Point defects in crystals that contain tungsten: maximum shift of a host atom and defect formation energy

We report here the maximum shift of a host atom and defect formation energy of 13 point defects in crystals that contain tungsten, each calculated with PBEsol in Quantum ESPRESSO.

```
crystal   crystal structure                                                     defect  max. shift of a host atom (Å)  defect formation energy (eV)
Ti3WO8                 Cmmm                  O vacancy (site 2 of 3), cell of 23 atoms                          0.343                          5.55
WMo2C3                P-6m2                           N interstitial, cell of 25 atoms                          0.567                          3.77
WMo5                 P4/mmm                 Mo vacancy (site 2 of 3), cell of 23 atoms                          0.036                          3.26
VW2N3                 P-6m2                          W-on-V antisite, cell of 24 atoms                          0.033                          2.34
W2C                    Pbcn                                W vacancy, cell of 23 atoms                          0.129                          2.15
Al5W                 P6_322                 Al vacancy (site 2 of 3), cell of 35 atoms                          0.133                          1.94
HfWO5                    Pm                           W interstitial, cell of 29 atoms                          0.730                          1.90
Ta2WMoN4               P3m1           W-on-Ta antisite (site 2 of 2), cell of 32 atoms                          0.013                          1.44
ZrNbW2N4               Pmm2                           H interstitial, cell of 33 atoms                          0.075                          1.43
Hf9W4S             P6_3/mmc  Hf-on-W antisite (next to 6 Hf and 6 W), cell of 28 atoms                          0.040                          0.93
WO3               ReO3 type                                O vacancy, cell of 31 atoms                          0.101                          0.61
WN                NiAs type                                W vacancy, cell of 35 atoms                          0.178                         -0.70
TaWN2                  Pmm2                                W vacancy, cell of 31 atoms                          0.076                         -1.78
```

No clear relation between maximum shift of a host atom and defect formation energy is apparent in this table. The maximum shift of a host atom ranges from 0.013 Å for the W-on-Ta antisite in Ta2WMoN4 to 0.730 Å for the W interstitial in HfWO5.